We calculated the band gap and ionisation energy of 7 films that contain germanium with optB88-vdW in CP2K 2026.2. The table collects the results. All crystal structures were relaxed beforehand with PBEsol.

```
crystal,crystal structure,film,band gap (eV),ionisation energy (eV)
TiGeO4(001),P2_1/c,4.9 Å,2.4,7.34
Si2Ge(100),C2/m,"5.8 Å, H-capped",1.6,5.10
Si2GeC(010),Cm,3.4 Å,0.9,4.89
SiGe2Sn(11-20),R3m,"4.1 Å, H-capped",2.0,4.86
SiGe(110),zinc blende,"15.7 Å, H-capped",1.1,4.72
Ge2Sb2Te5(010),Cm,6.0 Å,0.5,4.42
SrAlGeH(11-20),P3m1,4.2 Å,0.5,3.84
```

TiGeO4(001) has the highest ionisation energy in the table (7.34 eV), and SrAlGeH(11-20) has the lowest ionisation energy (3.84 eV). Where the band gap is larger, the ionisation energy is mostly higher as well. One exception is SiGe2Sn(11-20), whose band gap (2.0 eV) is larger than that of Si2Ge(100) (1.6 eV) while its ionisation energy (4.86 eV) is lower than that of Si2Ge(100) (5.10 eV).